A table of calculated mean nearest-neighbour distance and density for crystals that contain lead

Using VASP and PBEsol, we determined the mean nearest-neighbour distance and density of 15 crystals that contain lead. The table summarizes these results. Unlike the other columns, the mean atomic mass was derived from the formula rather than calculated.

\begin{tabular}{lrrr}
\hline
crystal & mean nearest-neighbour distance (Å) & mean atomic mass (u) & density (g/cm³) \\
\hline
Si14GePb (P-4m2) & 2.374 & 42.1 & 3.308 \\
PbH4 (Cmcm) & 1.129 & 42.2 & 6.102 \\
CaRu2PbO6 (I-42m) & 2.068 & 54.5 & 7.766 \\
WSi3Pb3O12 (R3) & 1.782 & 56.9 & 5.767 \\
Si3Pb3N8 (Pm) & 1.850 & 58.4 & 6.996 \\
SnPb3O8 (Immm) & 2.113 & 72.4 & 8.781 \\
Si8GePb3 (Cm) & 2.435 & 76.6 & 5.216 \\
Zn3PbSe2S2 (Cmm2) & 2.416 & 78.2 & 5.606 \\
Ti2PbC (P6\_3/mmc) & 2.351 & 78.7 & 8.591 \\
NiPb2N2 (I4/mmm) & 2.007 & 100.2 & 9.944 \\
PbO (P4\_2/mmc) & 2.387 & 111.6 & 9.392 \\
HgPb2S3 (Immm) & 2.791 & 118.5 & 8.224 \\
SnPb4Se5 (R-3m) & 3.029 & 134.2 & 7.965 \\
SrSnPb (P6\_3/mmc) & 3.119 & 137.8 & 6.839 \\
SnPb3Te2Se2 (Pm) & 3.005 & 144.2 & 7.843 \\
\hline
\end{tabular}

In general, a higher mean atomic mass went together with a larger mean nearest-neighbour distance, although not in every case. Against this tendency, the mean atomic mass of Si3Pb3N8 (58.4 u) exceeded that of Si14GePb (42.1 u), while the mean nearest-neighbour distance of Si3Pb3N8, at 1.850 Å, was smaller than that of Si14GePb, at 2.374 Å. NiPb2N2 and Si8GePb3 formed a further exception: the mean atomic mass of NiPb2N2 was higher (100.2 u against 76.6 u), whereas its mean nearest-neighbour distance was smaller (2.007 Å against 2.435 Å). The calculations placed SrSnPb at the top of the range in mean nearest-neighbour distance, with 3.119 Å, and PbH4 at the bottom, with 1.129 Å.